## Crystals of space group P3m1 that contain molybdenum compared by formation energy, Young's modulus and volume per atom

None of the values below were measured. The formation energy, Young's modulus and volume per atom of these 8 crystals of space group P3m1 that contain molybdenum were calculated with PET-MAD-S 1.6 in UPET. Mean atomic mass comes straight from the formula rather than from the calculations.

<table>
<tr><th>crystal</th><th>formation energy (eV/atom)</th><th>mean atomic mass (u)</th><th>Young's modulus (GPa)</th><th>volume per atom (Å³)</th></tr>
<tr><td>Nb2WMo3</td><td>-0.042</td><td>109.58</td><td>203</td><td>16.5</td></tr>
<tr><td>Nb5MoB3C3</td><td>-0.543</td><td>52.41</td><td>264</td><td>11.6</td></tr>
<tr><td>Ta3MoC2</td><td>-0.571</td><td>110.47</td><td>286</td><td>13.5</td></tr>
<tr><td>Nb5MoP3C3</td><td>-0.621</td><td>57.45</td><td>283</td><td>13.4</td></tr>
<tr><td>TiMo3CN3</td><td>-0.740</td><td>48.72</td><td>391</td><td>10.1</td></tr>
<tr><td>HfNb2Mo3N6</td><td>-0.875</td><td>61.35</td><td>459</td><td>10.6</td></tr>
<tr><td>Ti3Mo3C2N4</td><td>-0.913</td><td>42.63</td><td>430</td><td>10.1</td></tr>
<tr><td>HfTi2MoN4</td><td>-1.507</td><td>53.28</td><td>431</td><td>10.1</td></tr>
</table>

Where the formation energy is higher, the Young's modulus is mostly lower. Ta3MoC2 and Nb5MoP3C3 go against this tendency. Ta3MoC2 has the higher formation energy (-0.571 eV/atom against -0.621 eV/atom), yet its Young's modulus is higher than that of Nb5MoP3C3: 286 GPa compared with 283 GPa. The 4 crystals that contain nitrogen have a mean Young's modulus of 428 GPa, the others one of 259 GPa. Looking at Young's modulus alone, HfNb2Mo3N6 leads with 459 GPa, and Nb2WMo3 trails with 203 GPa. Not every crystal listed here is guaranteed to be makeable. Calculations of this kind cannot settle that, and some exist only on paper.